The following 9 crystals that contain selenium are shown with mean nearest-neighbour distance and longitudinal speed of sound. The calculations used LDA and were run in CP2K.

```
crystal	structure	mean nearest-neighbour distance (Å)	longitudinal speed of sound (km/s)
CdSnTeSe	P4mm	2.8399	3.305
Pb2SeS	P4/nmm	2.9034	3.520
ZnSnTeSe	Pm	2.5400	2.720
Pb3Se2S	Immm	2.9437	3.535
Ca2TeSe	P4/mmm	3.0195	4.652
Ge2Sn4Te3Se3	P2/m	2.9570	4.053
Cd4Te2SeS	Pm	2.6107	3.512
GeSn2Te3Se	Cm	2.8153	3.071
As4Te4SeS	P2/m	2.7493	3.522
```

A higher longitudinal speed of sound goes with a larger mean nearest-neighbour distance in most cases here. Cd4Te2SeS and GeSn2Te3Se go against this. The longitudinal speed of sound of Cd4Te2SeS is higher, 3.512 km/s against 3.071 km/s. Yet its mean nearest-neighbour distance is smaller, 2.6107 Å against 2.8153 Å. At 4.652 km/s, the longitudinal speed of sound of Ca2TeSe is the highest here. The longitudinal speed of sound of ZnSnTeSe, 2.720 km/s, is the lowest.